The table below gives the electron affinity, minimum direct gap and ionisation energy of 11 films with (10-10) faces, all calculated with PBE in SIESTA 5.4.2. The structures had already been relaxed with PBEsol before any of these calculations.

```json
[
  {"crystal": "AlAs(10-10)", "crystal structure": "wurtzite", "film": "6.9 Å", "electron affinity (eV)": 3.7, "minimum direct gap (eV)": 1.80, "ionisation energy (eV)": 5.283},
  {"crystal": "ScAlN2(10-10)", "crystal structure": "R-3m", "film": "4.4 Å", "electron affinity (eV)": 3.1, "minimum direct gap (eV)": 0.15, "ionisation energy (eV)": 3.216},
  {"crystal": "ScAl2Ga3N6(10-10)", "crystal structure": "P31m", "film": "14.5 Å", "electron affinity (eV)": 3.4, "minimum direct gap (eV)": 2.41, "ionisation energy (eV)": 5.855},
  {"crystal": "BaP2C(10-10)", "crystal structure": "R-3m", "film": "6.0 Å", "electron affinity (eV)": 3.2, "minimum direct gap (eV)": 0.42, "ionisation energy (eV)": 3.349},
  {"crystal": "CaMgO2(10-10)", "crystal structure": "R-3m", "film": "3.7 Å", "electron affinity (eV)": 1.2, "minimum direct gap (eV)": 2.81, "ionisation energy (eV)": 3.978},
  {"crystal": "MgTe(10-10)", "crystal structure": "wurtzite", "film": "15.8 Å", "electron affinity (eV)": 3.2, "minimum direct gap (eV)": 2.63, "ionisation energy (eV)": 5.835},
  {"crystal": "Al2InN3(10-10)", "crystal structure": "–", "film": "8 Å, In at the surface", "electron affinity (eV)": 3.9, "minimum direct gap (eV)": 0.61, "ionisation energy (eV)": 4.545},
  {"crystal": "Li2HfF6(10-10)", "crystal structure": "P-31m", "film": "17.2 Å", "electron affinity (eV)": 1.0, "minimum direct gap (eV)": 7.64, "ionisation energy (eV)": 8.654},
  {"crystal": "PtTe2(10-10)", "crystal structure": "CdI2 type", "film": "3.5 Å", "electron affinity (eV)": 4.2, "minimum direct gap (eV)": 1.23, "ionisation energy (eV)": 4.669},
  {"crystal": "Sc2InN3(10-10)", "crystal structure": "P-3m1", "film": "14.0 Å", "electron affinity (eV)": 3.0, "minimum direct gap (eV)": 0.47, "ionisation energy (eV)": 3.424},
  {"crystal": "CuH(10-10)", "crystal structure": "wurtzite", "film": "4.9 Å", "electron affinity (eV)": 4.0, "minimum direct gap (eV)": 1.71, "ionisation energy (eV)": 4.236}
]
```

The ionisation energy is highest for Li2HfF6(10-10), at 8.654 eV, and lowest for ScAlN2(10-10), at 3.216 eV. Broadly, the higher the ionisation energy, the larger the minimum direct gap, though the rule is not strict. AlAs(10-10) goes against this: its ionisation energy is higher than that of CaMgO2(10-10) (5.283 eV against 3.978 eV), yet its minimum direct gap is smaller (1.80 eV against 2.81 eV).